For 7 films that contain zirconium I calculated the surface energy, work function, density of states near the Fermi level and mean nearest-neighbour distance with PBEsol, using Quantum ESPRESSO. The results are in the table.

```
crystal	crystal structure	film	surface energy (J/m²)	work function (eV)	DOS within 0.2 eV of the Fermi level (states/eV per atom)	mean nearest-neighbour distance (Å)
Zr3CN2(001)	Immm	4.9 Å	2.8	2.7	0.33	2.230
LiZr(100)	P4/nmm	4.5 Å	1.3	3.3	1.08	2.952
ZrWC2(11-20)	P-6m2	7.6 Å	2.7	3.5	0.52	2.111
ZrTa2(100)	I4/mmm	8.4 Å	2.3	3.5	1.36	2.765
Zr2HfAl3Ni3(010)	Amm2	5.9 Å	2.4	3.7	1.01	2.513
Zr2Rh(101)	I4/mcm	6.3 Å	2.0	3.9	1.40	2.660
ZrB2(11-20)	P6/mmm	7.9 Å	3.8	4.0	0.44	2.002
```

In terms of surface energy, ZrB2(11-20) was at the top with 3.8 J/m² and LiZr(100) at the bottom with 1.3 J/m². The surface energy and the mean nearest-neighbour distance tended to move in opposite directions: where the surface energy was higher, the mean nearest-neighbour distance was mostly smaller. One exception was Zr3CN2(001): its surface energy was higher than that of ZrWC2(11-20) (2.8 J/m² against 2.7 J/m²), yet its mean nearest-neighbour distance was larger (2.230 Å against 2.111 Å).